## Results for crystals of three elements: band gaps

Calculations with PBEsol in GPAW provided the band gaps of the 10 crystals of three elements collected in the following table. Prior to these calculations, the structures were relaxed with PBE. The mean atomic mass follows from the formula of each compound and is included for reference, not as a calculated result. Band gaps calculated with PBEsol are generally smaller than measured values.

| crystal | structure | mean atomic mass (u) | band gap (eV) |
|---|---|---|---|
| CaHF | half-Heusler | 20.03 | 4.5 |
| YNbO4 | P2/c | 40.97 | 3.3 |
| SiSnC2 | P-4m2 | 42.70 | 1.0 |
| Si4SnC5 | P3m1 | 29.11 | 0.5 |
| Si10GeSn | Cm | 39.35 | 0.2 |
| Si2Sb2O | I4/mmm | 63.14 | 0.0 |
| Al3NiRu2 | P-3m1 | 56.96 | 0.0 |
| Al4CuAg | P4/mmm | 46.56 | 0.0 |
| WMoSb2 | P-6m2 | 130.83 | 0.0 |
| ZrNbO4 | P-4m2 | 41.35 | 0.0 |

The table shows a tendency for the band gap to decrease as the mean atomic mass increases, such that crystals with a higher mean atomic mass mostly have a smaller band gap. One deviation concerns YNbO4 and Si4SnC5. The mean atomic mass is higher for YNbO4, at 40.97 u against 29.11 u, but the band gap of YNbO4, 3.3 eV, is larger than that of Si4SnC5, 0.5 eV.